Calculated values of maximum zone-centre phonon frequency without LO shift, density, volume per atom and minimum optical phonon frequency are given below for 10 crystals that contain oxygen. All were obtained with SevenNet-l3i5 using SevenNet.

| crystal | structure | max. phonon at Γ, no LO shift (cm⁻¹) | density (g/cm³) | volume per atom (Å³) | min. optical phonon at Γ (cm⁻¹) |
|---|---|---|---|---|---|
| Ga2Si2O7 | C2/m | 1191.50 | 4.33 | 10.7 | 84.1 |
| Sr3HfNb2O9 | P-3m1 | 771.01 | 6.16 | 13.9 | -57.9 |
| MgHg3O4 | Cmmm | 400.27 | 10.26 | 14.0 | -200.4 |
| Zr2HfTaO8 | Amm2 | 598.18 | 8.15 | 11.4 | -34.2 |
| Ag3Bi2SbO6 | P-3m1 | 361.95 | 8.38 | 15.8 | -195.8 |
| TaTlPb2O6 | Fm-3m | 801.94 | 9.95 | 15.0 | -187.6 |
| LaGeNO2 | I2_12_12_1 | 796.49 | 7.08 | 12.1 | -194.1 |
| Al3Ga2CuO8 | Cm | 815.60 | 4.40 | 11.1 | -42.5 |
| EuGaO3 | C2/m | 587.76 | 6.19 | 14.5 | 86.8 |
| NbAlPb2O6 | P4/mmm | 682.89 | 8.24 | 12.7 | -119.0 |

- Where the minimum optical phonon frequency is higher, the density is, as a rule, lower.
- This tendency is not followed by Zr2HfTaO8 and Sr3HfNb2O9. Although Zr2HfTaO8 has the higher minimum optical phonon frequency (-34.2 cm⁻¹ against -57.9 cm⁻¹), its density is higher (8.15 g/cm³ against 6.16 g/cm³).
- The minimum optical phonon frequency ranges from -200.4 cm⁻¹ for MgHg3O4 to 86.8 cm⁻¹ for EuGaO3.
- When the 3 crystals that contain gallium are taken separately, their mean minimum optical phonon frequency is 42.8 cm⁻¹, against -141.3 cm⁻¹ for all others.

Where a phonon frequency is shown as negative, an imaginary frequency is meant. A structure with an imaginary frequency is not stable in the form in which it was calculated.